**Point defects in crystals that contain rhodium: defect formation energy and density of states near the Fermi level**

The table lists the defect formation energy and density of states near the Fermi level of 8 point defects in crystals that contain rhodium, calculated with PBEsol in the unnamed plane-wave code.

| crystal | crystal structure | defect | defect formation energy (eV) | DOS within 0.4 eV of the Fermi level (states/eV per atom) |
|---|---|---|---|---|
| RhMo | R-3m | Rh-on-Mo antisite, −1% biaxial strain in the (0001) plane, cell of 32 atoms | −0.42 | 0.96 |
| Al6Cu5Rh | Pmmm | Al-on-Cu antisite (next to 8 Al, 5 Cu and 1 Rh), cell of 24 atoms | 1.25 | 0.24 |
| ThAlRh | P-62m | Rh vacancy (next to 6 Al and 3 Th), cell of 26 atoms | 3.43 | 0.70 |
| ThRhSi3 | I4mm | Th interstitial, cell of 26 atoms | 7.11 | 0.42 |
| Rh | fcc | Rh vacancy, cell of 26 atoms | 2.39 | 1.43 |
| Al10Co3PtRh | Pm | Co vacancy (next to 8 Al, 1 Co and 1 Rh), cell of 29 atoms | 1.94 | 0.43 |
| AlRh | CsCl type | Al vacancy, cell of 31 atoms | 0.31 | 0.19 |
| PtRh | R-3m | Rh-on-Pt antisite, cell of 32 atoms | −0.07 | 1.54 |

In this table, the density of states near the Fermi level does not follow the defect formation energy in any clear way. The defect formation energy is highest for the Th interstitial in ThRhSi3 and lowest for the Rh-on-Mo antisite in RhMo, at 7.11 eV and −0.42 eV. All defects are neutral. Their energies are for atoms exchanged with the pure elements.